Calculated density and volume per atom for crystals of space group Pmm2

For 9 crystals of space group Pmm2, I calculated density and volume per atom with PBE in ABINIT, and the table collects them. The column for mean atomic mass doesn't depend on the calculations at all, only on the formula.

```
crystal,mean atomic mass (u),density (g/cm³),volume per atom (Å³)
SnPbTeS,121.39,6.3,31.951
Sn2Pb2TeSeS2,115.31,6.4,30.064
Ba2Li2AsP,65.74,4.1,26.354
Si2GeSn,61.88,4.2,24.725
Sr2Li2AsP,49.17,3.5,23.484
Ca2Li2AsP,33.32,2.7,20.842
AlIn3N4,53.43,6.1,14.562
BaSrTi2O6,41.67,5.4,12.763
Co3Ir,92.25,12.8,11.945
```

In general, a higher mean atomic mass comes with a higher density in this table. An exception shows up with SnPbTeS, whose mean atomic mass of 121.39 u is higher than that of Co3Ir (92.25 u). Its density, 6.3 g/cm³, is nonetheless lower than the 12.8 g/cm³ of Co3Ir. It may look odd that SnPbTeS is less dense than Co3Ir when its atoms are heavier. The explanation is the room they take up, 31.951 Å³ per atom against 11.945 Å³, and density is the mass divided by exactly that volume.